The table below lists the volume per atom, bulk modulus and density of 8 crystals of space group Pm-3m, all calculated with AM05 in SIESTA.

| crystal | volume per atom (Å³) | bulk modulus (GPa) | density (g/cm³) |
|---|---|---|---|
| Ta3MoC4 | 10.7 | 350.5 | 13.3 |
| Ta3NbC4 | 10.9 | 345.4 | 13.0 |
| La4Bi3Sb | 35.0 | 52.1 | 7.7 |
| SbO | 17.0 | 111.3 | 6.7 |
| Rb3NaF4 | 20.7 | 27.6 | 3.6 |
| RbNa3F4 | 16.3 | 38.8 | 2.9 |
| K4HI3 | 42.4 | 11.1 | 2.6 |
| K4H3I | 33.2 | 11.5 | 1.8 |

K4HI3 has the largest volume per atom in the table (42.4 Å³), and Ta3MoC4 has the smallest volume per atom (10.7 Å³). As a rule, a larger volume per atom goes along with a lower bulk modulus in this table, though it doesn't hold for every pair. La4Bi3Sb and Rb3NaF4 go against it. The volume per atom of La4Bi3Sb is larger than that of Rb3NaF4 (35.0 Å³ and 20.7 Å³), but the bulk modulus of La4Bi3Sb is higher: 52.1 GPa compared with 27.6 GPa.